I computed the volume per atom, formation energy and band gap for 6 crystals of space group P6_3mc with MS2, using VASP 6.6.1, and collect the results in the following table. I did not calculate the mean atomic mass. It is fixed by the chemical formula alone.

| crystal | volume per atom (Å³) | formation energy (eV/atom) | mean atomic mass (u) | band gap (eV) |
|---|---|---|---|---|
| MgPbSe2 | 31.82 | -0.7754 | 97.4 | 1.36 |
| MgHgSe2 | 27.66 | -0.7577 | 95.7 | 0.50 |
| Cd2SeS | 27.02 | -0.5892 | 84.0 | 1.07 |
| Zn2SeS | 21.04 | -0.7107 | 60.4 | 1.88 |
| K2NaSb | 38.87 | -0.3831 | 55.7 | 0.65 |
| SnSiO4 | 22.32 | -2.0958 | 35.1 | 3.34 |

The volume per atom is largest for K2NaSb, with 38.87 Å³, and smallest for Zn2SeS, with 21.04 Å³. Crystals with a larger volume per atom mostly have a smaller band gap. One counterexample is MgPbSe2 compared with MgHgSe2. Its volume per atom is larger (31.82 Å³ versus 27.66 Å³), while its band gap is larger (1.36 eV versus 0.50 eV).